Calculated effective hole mass, effective electron mass and minimum direct gap of crystals that contain sulfur

We calculated the effective hole mass, effective electron mass and minimum direct gap of 9 crystals that contain sulfur with PBEsol+SOC in GPAW. The table collects the results. Prior to these calculations, the structures were relaxed with PBEsol. Mean atomic masses are obtained from the formulas alone and are not results of the calculations.

| crystal | structure | hole mass (mₑ) | electron mass (mₑ) | mean atomic mass (u) | minimum direct gap (eV) |
|---|---|---|---|---|---|
| Cd2SeS | P3m1 | 0.2 | 0.078 | 84 | 0.54 |
| Mg2SeS | P3m1 | 0.6 | 0.223 | 40 | 2.62 |
| Zn2SeS | P3m1 | 0.3 | 0.137 | 60 | 1.34 |
| ZnCd3Se2S2 | Cmm2 | 0.2 | 0.087 | 78 | 0.75 |
| MgCd3Se2S2 | Cmm2 | 0.3 | 0.124 | 73 | 1.09 |
| Li3VTe3S | R3m | 0.8 | 1.646 | 61 | 1.14 |
| MgS | rock salt | 0.5 | 0.342 | 28 | 3.68 |
| GeS2 | I-42d | 0.6 | 0.774 | 46 | 2.60 |
| Li3NbTe3S | R3m | 0.9 | 1.373 | 66 | 1.88 |

Crystals with a larger effective electron mass tend to have a larger effective hole mass. Against this tendency, Li3VTe3S has a larger effective electron mass than Li3NbTe3S (1.646 mₑ and 1.373 mₑ) and still a smaller effective hole mass (0.8 mₑ and 0.9 mₑ). For the 3 crystals that contain cadmium, the mean effective hole mass is 0.2 mₑ, compared with 0.6 mₑ for the rest.